Calculated values (r2SCAN, VASP) of the shear modulus and elastic constant C44 are tabulated for 12 crystals of two elements.

```
crystal     structure  shear modulus (GPa)  C44 (GPa)
Ba3P         P6_3/mcm                 4.64       1.79
La3In      Cu3Au type                18.54      22.11
LaCd        CsCl type                19.28      32.39
YMg         CsCl type                27.38      45.59
La2O3           P-4m2                37.41      22.10
Al2Ir    antifluorite                45.73      49.39
Cd3Mo      Cu3Au type                54.85      70.38
ScPd3      Cu3Au type                65.87      88.85
NiPd           P4/mmm                77.25     119.08
ZrCo2     cubic Laves                92.30     105.26
NiRu           P4/mmm               123.78     189.78
ScB2           P6/mmm               202.58     188.16
```

Crystals with a higher elastic constant C44 mostly have a higher shear modulus as well. LaCd and La2O3 run against this. LaCd has the higher elastic constant C44 (32.39 GPa against 22.10 GPa), but its shear modulus, 19.28 GPa, is lower than the 37.41 GPa of La2O3. ScB2 has the highest shear modulus (202.58 GPa) and Ba3P the lowest shear modulus (4.64 GPa). Mean shear modulus: 25.08 GPa for the 3 crystals that contain lanthanum, 77.15 GPa for all others.